**Density, effective hole mass and longitudinal speed of sound in crystals of space group Cm, calculated values**

Below are 8 crystals of space group Cm. For each, the table gives density, effective hole mass and longitudinal speed of sound as calculated with r2SCAN in VASP 6.6.1.

| crystal | density (g/cm³) | hole mass (mₑ) | longitudinal speed of sound (km/s) |
|---|---|---|---|
| Al3SbAsP | 3.549 | 0.273 | 6.018 |
| AlIn2AsP2 | 4.424 | 0.221 | 5.240 |
| GaIn2AsP2 | 4.894 | 0.144 | 4.941 |
| Al2GaCd3As3Se3 | 5.018 | 0.216 | 4.468 |
| B3SbAsP | 5.035 | 0.240 | 7.779 |
| Ga3SbAsP | 5.095 | 0.125 | 5.051 |
| AlGa3Sb4 | 5.168 | 0.102 | 4.385 |
| AlGa2Cd3As3Se3 | 5.242 | 0.166 | 4.354 |

The longitudinal speed of sound of B3SbAsP is 7.779 km/s, the highest here. The longitudinal speed of sound of AlGa2Cd3As3Se3 is 4.354 km/s, the lowest here. The longitudinal speed of sound follows the effective hole mass in most cases. A larger effective hole mass tends to mean a higher longitudinal speed of sound. Compare Al2GaCd3As3Se3 with Ga3SbAsP. Al2GaCd3As3Se3 has the larger effective hole mass (0.216 mₑ against 0.125 mₑ), but its longitudinal speed of sound is lower (4.468 km/s against 5.051 km/s). Mean longitudinal speed of sound: 4.640 km/s for the 5 crystals that contain gallium, 6.346 km/s for the rest. For B3SbAsP 7.779 km/s, Al3SbAsP 6.018 km/s, Ga3SbAsP 5.051 km/s, only one element differs, going down its group. Each step lowers the longitudinal speed of sound.